Crystals that contain phosphorus: calculated elastic constant C11, maximum zone-centre phonon frequency without LO shift and longitudinal speed of sound

The elastic constant C11, maximum zone-centre phonon frequency without LO shift and longitudinal speed of sound given below for 16 crystals that contain phosphorus come from calculations with PBE in the unnamed plane-wave code.

| crystal | structure | C11 (GPa) | max. phonon at Γ, no LO shift (cm⁻¹) | longitudinal speed of sound (km/s) |
|---|---|---|---|---|
| B2PN | P3m1 | 442 | 952.85 | 12.131 |
| Li2MnCoP2 | P-4m2 | 171 | 411.55 | 6.065 |
| Al5As2P3 | R3m | 143 | 445.98 | 6.859 |
| InBAsP | P-4m2 | 133 | 593.10 | 5.247 |
| GaP | zinc blende | 125 | 344.50 | 6.018 |
| GaIn4P5 | I-4m2 | 114 | 331.54 | 4.888 |
| Ga2InAs2P | P3m1 | 108 | 312.40 | 4.647 |
| InP | wurtzite | 104 | 314.21 | 4.686 |
| In3AsP2 | I-4m2 | 99 | 303.63 | 4.373 |
| In2AsP | P-4m2 | 96 | 278.95 | 4.255 |
| CuSnPF | P4/mmm | 87 | 365.71 | 4.551 |
| InP | zinc blende | 87 | 284.12 | 4.703 |
| In2SbP | P3m1 | 74 | 278.56 | 3.812 |
| ScPO4 | I-4 | 72 | 1060.48 | 6.213 |
| Ge3P4 | P6_3/m | 70 | 386.68 | 4.652 |
| KBa4P3O | I4/mcm | 57 | 374.82 | 3.570 |

As a rule, though not in every case, the crystals with a higher longitudinal speed of sound are also those with a higher maximum zone-centre phonon frequency without LO shift. InP (zinc blende) and KBa4P3O go against this tendency: with a longitudinal speed of sound of 4.703 km/s, InP (zinc blende) exceeds KBa4P3O (3.570 km/s) in this respect, yet its maximum zone-centre phonon frequency without LO shift, 284.12 cm⁻¹, is lower than that of KBa4P3O, 374.82 cm⁻¹.